For 17 point defects in crystals that contain tin, we calculated the outward shift of the neighbours and maximum shift of a host atom with PBEsol in the unnamed plane-wave code, and the results are listed in the table.

| crystal | crystal structure | defect | mean outward shift of neighbours (Å) | max. shift of a host atom (Å) |
|---|---|---|---|---|
| SiSn | zinc blende | Sn vacancy, cell of 31 atoms | -0.71 | 0.71 |
| Si3Ge6SnPb2 | P31m | Pb vacancy, cell of 35 atoms | -0.66 | 0.79 |
| Si3Sn | R-3m | Si vacancy (next to 1 Si and 3 Sn), cell of 31 atoms | -0.41 | 0.58 |
| Ge9Sn | R3m | Ge vacancy (site 4 of 9), cell of 29 atoms | -0.40 | 0.71 |
| Si5Ge5SnC | Pm | C-on-Ge antisite (site 1 of 5), cell of 24 atoms | -0.28 | 0.44 |
| SnSe | rock salt | Se vacancy, cell of 31 atoms | -0.18 | 0.42 |
| Cu3Sn | P6_3/mmc | Cu-on-Sn antisite, cell of 24 atoms | -0.12 | 0.19 |
| Sn3N4 | P31c | N vacancy (site 2 of 4), cell of 27 atoms | -0.11 | 0.11 |
| Cd6SnO8 | Fm-3m | O vacancy (6-fold site), cell of 29 atoms | -0.04 | 0.04 |
| NiCuPd4Sn2 | Pmmm | Sn-on-Pd antisite (site 1 of 3), cell of 32 atoms | 0.04 | 0.18 |
| WSnO4 | I4_1md | Sn vacancy, cell of 23 atoms | 0.09 | 0.17 |
| AlAgSnTe4 | I-4 | Ag-on-Al antisite, cell of 35 atoms | 0.10 | 0.12 |
| Si2Ge3Sn | P3m1 | Sn-on-Ge antisite (site 2 of 6), cell of 48 atoms | 0.11 | 0.18 |
| Ba3ZrSn2O9 | P-3m1 | Ba vacancy (site 2 of 2), cell of 44 atoms | 0.12 | 0.15 |
| Si3SnO8 | C2/m | Si vacancy (site 2 of 2), cell of 47 atoms | 0.12 | 0.17 |
| BaSnO3 | cubic perovskite | Sn vacancy, cell of 34 atoms | 0.12 | 0.20 |
| Ca3SnO | Pm-3m | Ca vacancy, cell of 34 atoms | 0.17 | 0.18 |

The largest outward shift of the neighbours in the table belongs to the Ca vacancy in Ca3SnO, at 0.17 Å, and the smallest to the Sn vacancy in SiSn, at -0.71 Å. Compare maximum shift of a host atom and outward shift of the neighbours and you find that the larger the maximum shift of a host atom, the smaller the outward shift of the neighbours, in most but not all cases. The tendency does not hold everywhere. Take the Sn vacancy in BaSnO3 and the N vacancy in Sn3N4: the Sn vacancy in BaSnO3 has the larger maximum shift of a host atom, 0.20 Å against 0.11 Å, but its outward shift of the neighbours of 0.12 Å is larger than the -0.11 Å of the N vacancy in Sn3N4. The 6 crystals that contain oxygen have a mean outward shift of the neighbours of 0.10 Å. For the others the mean is -0.24 Å.